# Calculated mean nearest-neighbour distance, electron affinity, ionisation energy and surface energy for films with (110) faces

In this experiment 7 films with (110) faces were calculated with r2SCAN+D3(BJ)-ATM in the unnamed plane-wave code, and their mean nearest-neighbour distance, electron affinity, ionisation energy and surface energy are set out below.

| crystal | crystal structure | film | mean nearest-neighbour distance (Å) | electron affinity (eV) | ionisation energy (eV) | surface energy (J/m²) |
|---|---|---|---|---|---|---|
| Cs2PtBr6(110) | Fm-3m | 3.8 Å | 2.74 | 4.4 | 6.5 | 0.192 |
| K2O(110) | antifluorite | 4.5 Å | 2.56 | 1.1 | 2.3 | 0.414 |
| CuBSe2(110) | I-42d | 9.3 Å | 2.11 | 3.9 | 5.3 | 0.435 |
| Mg3Zn2O5(110) | I4/mmm | 6.4 Å | 2.09 | 2.3 | 5.1 | 1.155 |
| ScAlN2(110) | P4/mmm | 19.3 Å | 2.10 | 2.3 | 3.7 | 1.321 |
| ZrO2(110) | P2_1/c | 3.6 Å | 1.98 | 2.4 | 6.7 | 1.341 |
| SnO2(110) | Pbcn | 7.3 Å | 2.00 | 5.6 | 7.6 | 1.574 |

- Cs2PtBr6(110) shows the largest mean nearest-neighbour distance in the table (2.74 Å), ZrO2(110) the smallest (1.98 Å).
- The surface energy and the mean nearest-neighbour distance broadly run against each other: crystals whose surface energy is higher mostly have a smaller mean nearest-neighbour distance.
- An exception is ScAlN2(110): its surface energy is higher than that of Mg3Zn2O5(110) (1.321 J/m² against 1.155 J/m²), yet its mean nearest-neighbour distance is larger (2.10 Å against 2.09 Å).